We look at 13 films with (11-20) faces. Their electron affinity, surface energy, ionisation energy and minimum direct gap were calculated with PBEsol. The code was GPAW 26.7.0.

```
crystal	crystal structure	film	electron affinity (eV)	surface energy (J/m²)	ionisation energy (eV)	minimum direct gap (eV)
Mg2BrCl3(11-20)	P-6m2	8.6 Å	3.525	0.1	6.66	3.17
Al2TeC(11-20)	R3m	3.6 Å	3.607	0.6	5.06	1.60
Ge7C(11-20)	P3m1	3.8 Å	4.370	0.6	4.77	0.46
GaInSb2(11-20)	P3m1	11.1 Å	3.890	0.4	4.69	0.83
Al2GaAs3(11-20)	P3m1	10.0 Å	4.549	0.8	5.22	1.00
BaZrS3(11-20)	P3m1	4.5 Å	2.836	0.3	5.42	2.58
Pb2TeS(11-20)	P3m1	8.6 Å	3.912	0.3	4.49	0.94
ScInN2(11-20)	R-3m	6.5 Å	3.978	2.1	4.37	0.40
ZnSnN2(11-20)	P3m1	5.1 Å	5.131	1.4	5.42	0.34
Cs2O(11-20)	R-3m	6.2 Å	1.548	0.2	2.41	0.88
Li2S(11-20)	P6_3/mmc	7.8 Å	1.769	0.5	5.04	3.27
TlBiS2(11-20)	R-3m	8.2 Å	3.384	0.3	4.73	1.46
Cd2HgTeS2(11-20)	P3m1	4.3 Å	3.743	0.2	5.58	1.84
```

There is a tendency here. A higher surface energy mostly means a larger electron affinity. Li2S(11-20) and Cd2HgTeS2(11-20) are one exception. The surface energy of Li2S(11-20) is higher (0.5 J/m² against 0.2 J/m²). But its electron affinity is smaller (1.769 eV against 3.743 eV). The surface energy ranges from 0.1 J/m² for Mg2BrCl3(11-20) to 2.1 J/m² for ScInN2(11-20).